Listed below are 18 films with (010) faces with their density of states near the Fermi level and work function, as calculated with r2SCAN in the unnamed code. Structural relaxation had been carried out earlier with a different method, PBEsol.

| crystal | crystal structure | film | DOS within 0.2 eV of the Fermi level (states/eV per atom) | work function (eV) |
|---|---|---|---|---|
| Mn2Fe3Co5Ni5(010) | – | 9 Å, Mn at the surface | 0.854 | 4.4 |
| WMo2(010) | C2/m | 8.9 Å | 0.807 | 4.8 |
| TiNi2Pt2Mo(010) | Cm | 8.2 Å | 0.775 | 4.4 |
| MnFeCo(010) | – | 8 Å, Mn at the surface | 0.712 | 4.7 |
| NiCu2(010) | – | 11 Å, Cu at the surface | 0.695 | 4.8 |
| Co4SiGe3(010) | Cm | 9.1 Å | 0.688 | 4.9 |
| NbSn2(010) | Fddd | 4.9 Å | 0.669 | 4.0 |
| Nb2Cr2CN(010) | P2_1/m | 6.1 Å | 0.652 | 3.7 |
| Co2SbAs(010) | Cm | 16.4 Å | 0.646 | 5.0 |
| FeNiB(010) | – | 8 Å, Fe at the surface | 0.487 | 3.8 |
| Y2Al3SiSn(010) | Cm | 8.2 Å | 0.483 | 4.0 |
| LaPt2SiGe(010) | Pmm2 | 15.1 Å | 0.460 | 4.1 |
| CoCuSi2(010) | Pmc2_1 | 11.3 Å | 0.460 | 4.0 |
| Zr2HfN3(010) | Immm | 9.1 Å | 0.405 | 1.9 |
| AuPdSn8(010) | C222 | 11.5 Å | 0.404 | 4.1 |
| PtTeSe(010) | Cm | 3.9 Å | 0.343 | 4.6 |
| Al5Cu4Ag(010) | Cm | 8.2 Å | 0.321 | 4.7 |
| Ni2Pd3PtSi3(010) | Amm2 | 21.1 Å | 0.238 | 4.7 |

The highest density of states near the Fermi level was calculated for Mn2Fe3Co5Ni5(010), at 0.854 states/eV per atom, and the lowest density of states near the Fermi level for Ni2Pd3PtSi3(010), at 0.238 states/eV per atom. Between the work function and the density of states near the Fermi level, the table revealed no consistent tendency.